The table lists 9 crystals of space group R-3m that contain ruthenium with their elastic constant C44, transverse speed of sound and mean nearest-neighbour distance. All values were calculated with PET-OMat-S in UPET.

```
crystal     C44 (GPa)  transverse speed of sound (km/s)  mean nearest-neighbour distance (Å)
Ir3Ru4         179.79                               3.5                                2.691
Hf3RuN4        176.46                               3.4                                2.216
TiNbAl2Ru4      97.01                               3.4                                2.638
Ni3Ru           95.11                               3.2                                2.508
Co4RuSi10       70.58                               3.5                                2.319
Co3Ru2Si10      66.33                               3.1                                2.349
Nb2Ru3N5        60.05                               2.7                                2.134
Cu3Ru           58.89                               2.7                                2.568
Al4Ni2AgRu      54.25                               2.9                                2.529
```

The table shows a trend. When the elastic constant C44 is higher, the transverse speed of sound is mostly higher too. Among the departures from this tendency is Hf3RuN4. Its elastic constant C44 of 176.46 GPa exceeds the 70.58 GPa of Co4RuSi10, whereas its transverse speed of sound (3.4 km/s) is lower than the 3.5 km/s found for Co4RuSi10.